For 9 crystals that contain selenium, the density, maximum zone-centre phonon frequency without LO shift, minimum optical phonon frequency and volume per atom were calculated with PET-OMat-S using UPET, and the results are collected in the table below.

```
crystal              density (g/cm³)  max. phonon at Γ, no LO shift (cm⁻¹)  min. optical phonon at Γ (cm⁻¹)  volume per atom (Å³)
MnCdSe2 (P3m1)                 4.863                                   201                             37.4                27.770
ZnNiSe2 (R-3m)                 6.736                                   203                             61.6                17.380
Zn5Hg3Se8 (P3m1)               6.184                                   218                             17.2                26.188
CoSe (NiAs type)               7.764                                   224                             84.4                14.746
NaCrSe2 (R-3m)                 4.576                                   255                            117.3                21.129
VSe (WC type)                  6.750                                   272                            243.4                15.979
RuSe2 (Pnnm)                   7.660                                   276                            125.6                18.717
Nb2NiSe6 (P4_2/mnm)            5.932                                   286                            -30.7                22.343
SrTaSeO2 (P4/mmm)              7.157                                   452                           -115.9                17.613
```

There is a general tendency for the volume per atom to fall as the density rises: a higher density mostly goes with a smaller volume per atom. The trend does not hold everywhere. Compare Zn5Hg3Se8 and NaCrSe2, with a density of 6.184 g/cm³ and 4.576 g/cm³ respectively. Although Zn5Hg3Se8 has the higher density, its volume per atom of 26.188 Å³ is larger than the 21.129 Å³ found for NaCrSe2. The mean atomic mass of Zn5Hg3Se8 is 98 u, compared with 58 u for NaCrSe2. Density is the mean atomic mass over the volume per atom, so the heavier atoms of Zn5Hg3Se8 outweigh its larger volume per atom and make it the denser crystal. CoSe has the highest density in the table, at 7.764 g/cm³, whereas the lowest density belongs to NaCrSe2, at 4.576 g/cm³.

Any negative entries in the phonon table should be read as imaginary frequencies. Where one appears, the structure is not stable in the form given.